Crystals of two elements and their density, formation energy and mean nearest-neighbour distance

We look at the density, formation energy and mean nearest-neighbour distance of 16 crystals of two elements. The numbers are calculated, not measured. The method is r2SCAN, and the program is VASP. The column for mean atomic mass comes from the chemical formula alone.

```json
[
  {"crystal": "CuSn3", "structure": "Cu3Au type", "mean atomic mass (u)": 104.92, "density (g/cm³)": 7.480, "formation energy (eV/atom)": 0.379, "mean nearest-neighbour distance (Å)": 3.206},
  {"crystal": "SiGe", "structure": "P1", "mean atomic mass (u)": 50.36, "density (g/cm³)": 4.315, "formation energy (eV/atom)": 0.204, "mean nearest-neighbour distance (Å)": 2.390},
  {"crystal": "LaGa6", "structure": "Pm-3m", "mean atomic mass (u)": 79.61, "density (g/cm³)": 4.693, "formation energy (eV/atom)": 0.188, "mean nearest-neighbour distance (Å)": 2.551},
  {"crystal": "Si5Sn", "structure": "P3m1", "mean atomic mass (u)": 43.19, "density (g/cm³)": 3.214, "formation energy (eV/atom)": 0.113, "mean nearest-neighbour distance (Å)": 2.386},
  {"crystal": "Cd3Pb", "structure": "Cu3Au type", "mean atomic mass (u)": 136.11, "density (g/cm³)": 9.195, "formation energy (eV/atom)": 0.067, "mean nearest-neighbour distance (Å)": 3.264},
  {"crystal": "SiGe", "structure": "P-6m2", "mean atomic mass (u)": 50.36, "density (g/cm³)": 3.923, "formation energy (eV/atom)": 0.027, "mean nearest-neighbour distance (Å)": 2.380},
  {"crystal": "Zr2Ag", "structure": "I4/mmm", "mean atomic mass (u)": 96.77, "density (g/cm³)": 7.546, "formation energy (eV/atom)": -0.110, "mean nearest-neighbour distance (Å)": 3.024},
  {"crystal": "Hg4Pd5", "structure": "I4/mmm", "mean atomic mass (u)": 148.27, "density (g/cm³)": 13.941, "formation energy (eV/atom)": -0.132, "mean nearest-neighbour distance (Å)": 2.782},
  {"crystal": "Lu2Zn17", "structure": "R-3m", "mean atomic mass (u)": 76.92, "density (g/cm³)": 8.389, "formation energy (eV/atom)": -0.235, "mean nearest-neighbour distance (Å)": 2.582},
  {"crystal": "Sb2Se3", "structure": "P2_1/m", "mean atomic mass (u)": 96.09, "density (g/cm³)": 5.359, "formation energy (eV/atom)": -0.249, "mean nearest-neighbour distance (Å)": 2.697},
  {"crystal": "W3Si4", "structure": "I4/mmm", "mean atomic mass (u)": 94.84, "density (g/cm³)": 11.442, "formation energy (eV/atom)": -0.264, "mean nearest-neighbour distance (Å)": 2.576},
  {"crystal": "ZrC", "structure": "WC type", "mean atomic mass (u)": 51.62, "density (g/cm³)": 6.299, "formation energy (eV/atom)": -0.316, "mean nearest-neighbour distance (Å)": 2.392},
  {"crystal": "GaRu", "structure": "CsCl type", "mean atomic mass (u)": 85.40, "density (g/cm³)": 10.488, "formation energy (eV/atom)": -0.324, "mean nearest-neighbour distance (Å)": 2.599},
  {"crystal": "TiSi", "structure": "Cmcm", "mean atomic mass (u)": 37.98, "density (g/cm³)": 4.269, "formation energy (eV/atom)": -0.795, "mean nearest-neighbour distance (Å)": 2.465},
  {"crystal": "TiPt", "structure": "P4/nmm", "mean atomic mass (u)": 121.47, "density (g/cm³)": 12.465, "formation energy (eV/atom)": -0.853, "mean nearest-neighbour distance (Å)": 2.603},
  {"crystal": "BaS", "structure": "zinc blende", "mean atomic mass (u)": 84.70, "density (g/cm³)": 3.230, "formation energy (eV/atom)": -2.138, "mean nearest-neighbour distance (Å)": 3.047}
]
```

The range of the density runs from 3.214 g/cm³ for Si5Sn to 13.941 g/cm³ for Hg4Pd5. The density and the mean atomic mass tend to go together. A higher density mostly comes with a higher mean atomic mass. One exception is Lu2Zn17 against Sb2Se3. Lu2Zn17 has the higher density (8.389 g/cm³ against 5.359 g/cm³). Yet its mean atomic mass is lower: 76.92 u against 96.09 u. Sb2Se3 is less dense than Lu2Zn17, even with heavier atoms. The explanation lies in how much room they take. In Sb2Se3, each atom occupies 29.77 Å³. In Lu2Zn17, each occupies 15.22 Å³. With density set by mass over volume per atom, this is the full reason. We see the same break with GaRu and CuSn3. For GaRu, the density is 10.488 g/cm³. For CuSn3, it is 7.480 g/cm³. So GaRu has the higher density of the two. Still, its mean atomic mass is lower: 85.40 u for GaRu and 104.92 u for CuSn3. The less dense crystal here is CuSn3. This holds although its atoms are heavier. Its volume per atom is 23.29 Å³. For GaRu, the volume per atom is only 13.52 Å³. The extra room more than cancels the extra mass.